The 6 crystals of space group R-3m in the table come with their density and shear modulus. These are rVV10 results from the unnamed code.

```
crystal,density (g/cm³),shear modulus (GPa)
CoCl2,3.45,12.29
CdCl2,4.02,11.02
GeI2,4.92,8.83
Sc2GeTe4,5.30,19.36
As2Te3,5.98,23.61
Bi2Se2S,7.00,22.04
```

Bi2Se2S has the highest density here (7.00 g/cm³). CoCl2 has the lowest (3.45 g/cm³). A higher shear modulus mostly goes with a higher density here. The tendency does not hold for CoCl2 compared with GeI2. CoCl2 has the higher shear modulus, 12.29 GPa against 8.83 GPa. Its density of 3.45 g/cm³ is still lower than the 4.92 g/cm³ of GeI2.